# Crystals of space group P3m1: bulk modulus, volume per atom and density

Listed below are the bulk modulus, volume per atom and density of 15 crystals of space group P3m1. All values were calculated with PET-MAD-S 1.6 using UPET 0.3.1.

\begin{tabular}{lrrr}
\hline
crystal & bulk modulus (GPa) & volume per atom (Å³) & density (g/cm³) \\
\hline
TaWMo2N4 & 255.5 & 12.183 & 10.44 \\
NbVCO & 252.9 & 10.082 & 7.08 \\
ZrHfNbN3 & 221.8 & 11.559 & 9.69 \\
NbSiC2 & 197.3 & 12.263 & 4.91 \\
Si5SnC6 & 195.7 & 11.296 & 4.06 \\
LaAlInN3 & 162.2 & 12.836 & 6.96 \\
Ga3As2P & 67.4 & 21.924 & 4.92 \\
GaIn2Sb2N & 57.1 & 25.851 & 5.96 \\
Ge7Sn & 55.9 & 24.571 & 5.30 \\
Al3In3Sb4P2 & 52.2 & 28.963 & 4.66 \\
GaAlSb2 & 50.6 & 29.230 & 4.83 \\
ZnCdHg4Te4S2 & 44.1 & 31.047 & 6.93 \\
Mg3Cd3Te5Se & 37.3 & 33.364 & 4.67 \\
LiInS2 & 37.2 & 22.864 & 3.38 \\
SrCa3Mg8 & 27.5 & 29.515 & 1.89 \\
\hline
\end{tabular}

The volume per atom ranges from 10.082 Å³ for NbVCO to 33.364 Å³ for Mg3Cd3Te5Se. A tendency is seen for the bulk modulus to be lower in crystals whose volume per atom is larger. Al3In3Sb4P2 does not follow this tendency. Compared with LiInS2, it has the larger volume per atom (28.963 Å³ against 22.864 Å³), but the higher bulk modulus (52.2 GPa against 37.2 GPa). In addition, TaWMo2N4 deviates from the tendency when compared with Si5SnC6. Its volume per atom is larger (12.183 Å³ compared with 11.296 Å³), whereas its bulk modulus is higher than that of Si5SnC6 (255.5 GPa compared with 195.7 GPa). Averaged over the 3 crystals that contain carbon, the volume per atom is 11.214 Å³. Over the other crystals it is 23.659 Å³.